For this part of the report, 7 films with (11-20) faces were calculated with PBE+D3(BJ) in CP2K, and their minimum direct gap and electron affinity are given in the table. For the geometry, structures that had previously been relaxed with PBEsol were used.

```
crystal              crystal structure                    film  minimum direct gap (eV)  electron affinity (eV)
Si2GeC(11-20)                     P3m1                   3.4 Å                    0.608                     4.4
GaInSbP(11-20)                     R3m                   8.4 Å                    0.968                     3.9
Zn3CdO4(11-20)                    P3m1                   8.2 Å                    1.019                     4.9
Mg2AsI(11-20)                      R3m                  11.0 Å                    1.319                     3.8
GaAlN2(11-20)                     P3m1                   4.7 Å                    1.674                     3.8
Mg5Zn3Hg2O10(11-20)                  –  8 Å, Hg at the surface                    1.865                     3.2
NaLiCl2(11-20)                    R-3m                   9.4 Å                    4.608                     1.8
```

The electron affinity ranged from 1.8 eV for NaLiCl2(11-20) to 4.9 eV for Zn3CdO4(11-20). I found that a larger minimum direct gap usually went together with a smaller electron affinity. An exception to this was Zn3CdO4(11-20): its minimum direct gap (1.019 eV) was larger than that of Si2GeC(11-20) (0.608 eV), but its electron affinity (4.9 eV) was larger than that of Si2GeC(11-20) (4.4 eV).